# Calculated longitudinal speed of sound, transverse speed of sound and elastic constant C33 for crystals that contain zinc

Here are 7 crystals that contain zinc. The columns show longitudinal speed of sound, transverse speed of sound and elastic constant C33. These are calculated values. The method is r2SCAN+D3(BJ), and the program is the unnamed code. The atomic mass column needs no calculation. The formula fixes it.

| crystal | structure | longitudinal speed of sound (km/s) | transverse speed of sound (km/s) | mean atomic mass (u) | C33 (GPa) |
|---|---|---|---|---|---|
| ZnSiN2 | P-6m2 | 7.911 | 3.87 | 30 | 310.3 |
| Sc3ZnGaCdO8 | R3m | 7.049 | 3.54 | 36 | 263.0 |
| ZnGaIn3CdO8 | R3m | 5.880 | 2.88 | 51 | 247.2 |
| ZnHgSeS | R3m | 3.671 | 1.75 | 94 | 119.5 |
| Zn2Hg2TeSe2S | R3m | 3.474 | 1.67 | 106 | 102.1 |
| Zn3TeS2 | I-4m2 | 4.760 | 2.52 | 65 | 90.8 |
| ZnHgTeSe | R3m | 3.341 | 1.64 | 118 | 90.8 |

The transverse speed of sound and the elastic constant C33 tend to rise together. A higher transverse speed of sound usually comes with a higher elastic constant C33. Some crystals may not follow. Zn3TeS2 and Zn2Hg2TeSe2S break this trend. Zn3TeS2 has the higher transverse speed of sound of the two, 2.52 km/s against 1.67 km/s. Yet its elastic constant C33 is lower: 90.8 GPa against 102.1 GPa. Consider the crystals that contain tellurium. There are 3 of them. On average their elastic constant C33 is 94.6 GPa, against 235.0 GPa for the others.